Table of outward shift of the neighbours and maximum shift of a host atom for zinc vacancies in crystals that contain selenium

For 16 zinc vacancies in crystals that contain selenium, this entry gives outward shift of the neighbours and maximum shift of a host atom as obtained from Stillinger-Weber calculations in LAMMPS.

```
crystal      crystal structure                                               defect  mean outward shift of neighbours (Å)  max. shift of a host atom (Å)
Zn3Cd3SeS5                P3m1  Zn vacancy (next to 3 S and 1 Se), cell of 35 atoms                                   0.1                          0.130
Zn3Se2S                 P6_3mc  Zn vacancy (next to 3 S and 1 Se), cell of 35 atoms                                   0.1                          0.097
Zn5Se2S3                   R3m           Zn vacancy (site 4 of 5), cell of 29 atoms                                   0.1                          0.086
Zn4TeSe3                   R3m           Zn vacancy (site 4 of 4), cell of 31 atoms                                   0.0                          0.061
Zn3Cd3Se2S4               P3m1  Zn vacancy (next to 1 S and 3 Se), cell of 35 atoms                                   0.0                          0.048
ZnHg3Se2S2                Pmm2                         Zn vacancy, cell of 31 atoms                                  -0.1                          0.360
Zn3HgTe2Se2               Pmm2           Zn vacancy (site 3 of 3), cell of 31 atoms                                  -0.1                          0.335
Zn4SeS3                   Amm2  Zn vacancy (next to 2 S and 2 Se), cell of 47 atoms                                  -0.1                          0.315
Zn3CdSe2S2                Cmm2           Zn vacancy (site 2 of 2), cell of 31 atoms                                  -0.2                          0.341
Zn2Hg2SeS3                P3m1           Zn vacancy (site 2 of 2), cell of 31 atoms                                  -0.2                          0.957
Zn3SeS2                   P3m1           Zn vacancy (next to 4 S), cell of 23 atoms                                  -0.3                          0.323
Zn4CdSeS4                 Imm2           Zn vacancy (site 2 of 4), cell of 29 atoms                                  -0.3                          0.353
ZnSe                       R3m           Zn vacancy (site 2 of 4), cell of 31 atoms                                  -0.4                          0.394
Zn5HgSe6                    Pm           Zn vacancy (site 1 of 5), cell of 23 atoms                                  -0.4                          0.421
Zn3Cd2Se4S                 R3m           Zn vacancy (site 1 of 3), cell of 29 atoms                                  -0.4                          0.399
Zn4Hg2SeS5                 R3m           Zn vacancy (site 1 of 4), cell of 35 atoms                                  -0.4                          0.613
```

Between the Zn vacancy in Zn3Cd3Se2S4, at 0.048 Å, and the Zn vacancy in Zn2Hg2SeS3, at 0.957 Å, lie all other maximum shifts of a host atom of the table. The maximum shift of a host atom and the outward shift of the neighbours mostly move in opposite directions in this table. Against the trend, the Zn vacancy in ZnHg3Se2S2 combines a larger maximum shift of a host atom than the Zn vacancy in Zn3SeS2 (0.360 Å versus 0.323 Å) with a larger outward shift of the neighbours (-0.1 Å versus -0.3 Å). Among the 5 crystals that contain mercury, the maximum shift of a host atom averages 0.537 Å. The remaining crystals average 0.232 Å.